I calculated the formation energy, density and mean nearest-neighbour distance of 10 crystals that contain silicon with revPBE, using the unnamed plane-wave code, and the values are collected in the table below. The mean atomic mass is not something I calculated. It follows directly from the formula.

```
crystal,formation energy (eV/atom),density (g/cm³),mean atomic mass (u),mean nearest-neighbour distance (Å)
SiGe5N8 (Pm),-0.0296,4.76,35.9,1.829
NiSi2 (fluorite),-0.3252,4.67,38.3,2.368
Lu2Co3Si5 (Ibam),-0.7028,7.56,66.7,2.390
Lu2Ni3Si5 (Ibam),-0.7141,7.41,66.6,2.398
Lu2Fe3Si5 (Ibam),-0.6238,7.49,65.8,2.423
RuSi2 (fluorite),-0.2229,5.65,52.4,2.467
Lu2Ru3Si5 (Ibam),-0.7814,8.11,79.4,2.511
SiSn (wurtzite),0.1653,4.29,73.4,2.640
SiSn (rock salt),0.3722,5.31,73.4,2.841
SiSn (NiAs type),0.4272,5.24,73.4,2.864
```

Where the density is higher, the formation energy is mostly lower. Compare SiSn (rock salt) with NiSi2. The density of SiSn (rock salt) is 5.31 g/cm³, that of NiSi2 4.67 g/cm³, but the formation energy of SiSn (rock salt), 0.3722 eV/atom, is higher than that of NiSi2, −0.3252 eV/atom. For the 4 crystals that contain lutetium I get a mean density of 7.64 g/cm³, against 4.99 g/cm³ for all the others. The spread in density is set by Lu2Ru3Si5, at 8.11 g/cm³, and SiSn (wurtzite), at 4.29 g/cm³.